## Computed density and volume per atom for crystals with the bcc structure

The table below gives the density and volume per atom of 13 crystals with the bcc structure, all calculated with PBE+SOC in the unnamed plane-wave code.

| crystal | density (g/cm³) | volume per atom (Å³) |
|---|---|---|
| Sr | 2.7 | 53.9 |
| Y | 4.5 | 32.9 |
| Pb | 10.7 | 32.1 |
| In | 6.9 | 27.7 |
| Sc | 3.0 | 24.9 |
| Zr | 6.6 | 22.8 |
| As | 6.5 | 19.1 |
| Ta | 16.4 | 18.3 |
| W | 18.9 | 16.1 |
| Mo | 10.1 | 15.8 |
| Re | 20.5 | 15.1 |
| Os | 21.3 | 14.8 |
| Co | 8.8 | 11.1 |

On the whole, crystals with a larger volume per atom have a lower density, though not without exceptions. Pb goes against this: its volume per atom is larger than that of As (32.1 Å³ against 19.1 Å³), yet its density is higher (10.7 g/cm³ against 6.5 g/cm³). Pb is the denser of the two even though it has the larger volume per atom. The reason is that its atoms are heavier on average, 207.2 u against 74.9 u for As. Sr has the largest volume per atom in the table, at 53.9 Å³, and Co the smallest, at 11.1 Å³.